This table lists the Debye temperature, volume per atom, minimum optical phonon frequency and Poisson's ratio of 10 crystals of three elements. All values were calculated with PBEsol in VASP.

| crystal | structure | elastic Debye temperature (K) | volume per atom (Å³) | min. optical phonon at Γ (cm⁻¹) | Poisson's ratio |
|---|---|---|---|---|---|
| Hg2SeS | P-4m2 | 152.22 | 27.24 | 19 | 0.380 |
| Zn5Te4Se | I-4 | 232.99 | 26.75 | 64 | 0.297 |
| NbInPt | half-Heusler | 298.16 | 19.83 | 181 | 0.326 |
| LaZnPd2 | P6_3/mmc | 237.22 | 19.70 | 47 | 0.349 |
| HfNbSi | P3m1 | 273.75 | 18.47 | 143 | 0.361 |
| TiAl2Ag | P4/mmm | 400.74 | 15.71 | 98 | 0.313 |
| GePbC2 | P-4m2 | 443.00 | 14.74 | 134 | 0.221 |
| GaW3C | Pm-3m | 381.70 | 13.97 | 66 | 0.320 |
| RuBiO3 | R3c | 366.44 | 11.79 | 85 | 0.349 |
| Si3Ge3N8 | R3 | 769.23 | 10.43 | 171 | 0.275 |

Which crystal has the highest Poisson's ratio? It is Hg2SeS, at 0.380. The lowest belongs to GePbC2, at 0.221. A rough rule holds in this set. A higher Debye temperature tends to come with a lower Poisson's ratio. Treat it as a tendency only. Not every pair follows the trend. For RuBiO3 the Debye temperature is 366.44 K and the Poisson's ratio is 0.349. For Zn5Te4Se they are 232.99 K and 0.297. So RuBiO3 has the higher Debye temperature, but its Poisson's ratio is higher.